## Reading a table of distance to the site's neighbours and change in volume per atom for point defects in crystals that contain phosphorus

Each row of the table is one of 16 point defects in crystals that contain phosphorus, and the columns give the distance to the site's neighbours and change in volume per atom. These values were obtained by calculation with SevenNet-0 in SevenNet.

| crystal | crystal structure | defect | mean distance to neighbours (Å) | change in volume (%) |
|---|---|---|---|---|
| CaCd2P2 | P-3m1 | Al-doped, cell of 30 atoms | 2.7702 | -1.08 |
| InP | wurtzite | Na-doped, cell of 36 atoms | 2.7037 | 1.18 |
| GaP | zinc blende | 12.5% Bi | 2.6501 | 4.55 |
| In2AsP | R3m | S-doped, cell of 28 atoms | 2.6448 | -0.54 |
| Al2Ga4AsP5 | Cm | 25% Sn | 2.5577 | 3.74 |
| Al2InP3 | I-4m2 | Cd-doped, cell of 30 atoms | 2.5510 | 0.06 |
| ZnGeP2 | I-42d | Cd-doped, cell of 40 atoms | 2.5445 | 1.25 |
| GaAlP2 | P-4m2 | Mg-doped, cell of 32 atoms | 2.5026 | 1.38 |
| TaNb3AsP3 | Cm | O-doped, cell of 24 atoms | 2.4966 | -1.07 |
| AlP | wurtzite | Si-doped, cell of 36 atoms | 2.4299 | 0.64 |
| Al2Ga3P4N | R3m | 6.25% S | 2.4070 | -0.41 |
| Li2GaPTe | P4/mmm | 12.5% Si | 2.3769 | -0.39 |
| Ga2PN | P3m1 | 11.1% S, −4.5% biaxial strain in the (0001) plane | 2.3689 | -0.14 |
| Al3PN2 | P3m1 | 16.7% Cd | 2.2578 | 2.62 |
| InTlP2S7 | C2 | 25% Ge | 2.2433 | 2.39 |
| B6P | R-3m | Si-doped, cell of 28 atoms | 1.9733 | 1.01 |

If you look for a link between distance to the site's neighbours and change in volume per atom here, you will not find a clear one. Of all the crystals listed, Al-doped CaCd2P2 has the largest distance to the site's neighbours and Si-doped B6P the smallest distance to the site's neighbours, with 2.7702 Å and 1.9733 Å. A close match in distance to the site's neighbours does not mean a close match in change in volume per atom. With 2.5026 Å and 2.4966 Å, Mg-doped GaAlP2 and O-doped TaNb3AsP3 are nearly equal in distance to the site's neighbours, yet their change in volume per atom is 1.38 % and -1.07 %.